For 10 crystals that contain antimony I computed volume per atom and minimum direct gap at the PBE level in VASP 6.6.1. The table gives the values. The mean atomic mass is given by the formula and was not part of the calculations.

| crystal | mean atomic mass (u) | volume per atom (Å³) | minimum direct gap (eV) |
|---|---|---|---|
| Rb5AuSb2 (R-3m) | 108.48 | 42.5 | 0.8 |
| BiSbTe3 (C2) | 142.71 | 35.8 | 0.5 |
| Al3InSb4 (Pm) | 85.35 | 31.7 | 0.7 |
| Al3GaSb4 (R3m) | 79.71 | 30.2 | 0.5 |
| YbMg2BiSb (P3m1) | 110.48 | 29.3 | 0.9 |
| Al4Sb2AsP (R3m) | 57.17 | 26.1 | 0.4 |
| Al5Sb2As2P (Imm2) | 55.92 | 25.4 | 0.6 |
| Al5GaSbP5 (Cm) | 40.11 | 22.2 | 0.9 |
| NbRuSb (half-Heusler) | 105.25 | 19.7 | 1.4 |
| Al2Ga3SbN6 (Cm) | 39.08 | 12.3 | 0.6 |

Sorting by volume per atom shows a tendency: the crystals with a larger volume per atom mostly have a higher mean atomic mass. An exception is Al4Sb2AsP: its volume per atom (26.1 Å³) is larger than that of NbRuSb (19.7 Å³), yet its mean atomic mass (57.17 u) is lower than that of NbRuSb (105.25 u). I find the largest volume per atom for Rb5AuSb2 (42.5 Å³) and the smallest for Al2Ga3SbN6 (12.3 Å³).

PBE usually gives volumes slightly larger than measured ones, and so densities slightly too low.